Densities of states near the Fermi level of crystals that contain hafnium, a worked exercise

Consider the following 11 crystals that contain hafnium. Their densities of states near the Fermi level were calculated using FLEUR MaX-R8.1 at the WC level, and the results are given in the table. All geometries were taken from earlier relaxations with r2SCAN. The mean atomic mass is simply worked out from the formula, and so stands apart from the calculated values.

| crystal | DOS within 0.2 eV of the Fermi level (states/eV per atom) | mean atomic mass (u) |
|---|---|---|
| MgHf4Pt (C2/m) | 0.657 | 155.6 |
| ScHfW2Mo2 (Imm2) | 0.717 | 130.5 |
| Hf4CN2 (I4/mmm) | 0.471 | 107.7 |
| HfZn2 (cubic Laves) | 1.172 | 103.1 |
| Hf3TaN4 (P4/mmm) | 0.302 | 96.6 |
| HfN (rock salt) | 0.302 | 96.2 |
| Hf4TiSi5 (Immm) | 0.262 | 90.2 |
| Hf2NbNiSi4 (Pm) | 0.462 | 77.6 |
| HfTiMo2Si4 (Pmm2) | 0.464 | 66.3 |
| HfTiN2 (C2/m) | 0.330 | 63.6 |
| HfTiB4 (P6/mmm) | 0.125 | 44.9 |

Crystals with a higher density of states near the Fermi level tend, on the whole, to have a higher mean atomic mass as well. This does not hold for every pair. Although the density of states near the Fermi level of HfTiMo2Si4 (0.464 states/eV per atom) is higher than that of Hf3TaN4 (0.302 states/eV per atom), the mean atomic mass of HfTiMo2Si4 is lower: 66.3 u against 96.6 u. The highest density of states near the Fermi level in the table belongs to HfZn2, at 1.172 states/eV per atom, and the lowest to HfTiB4, at 0.125 states/eV per atom.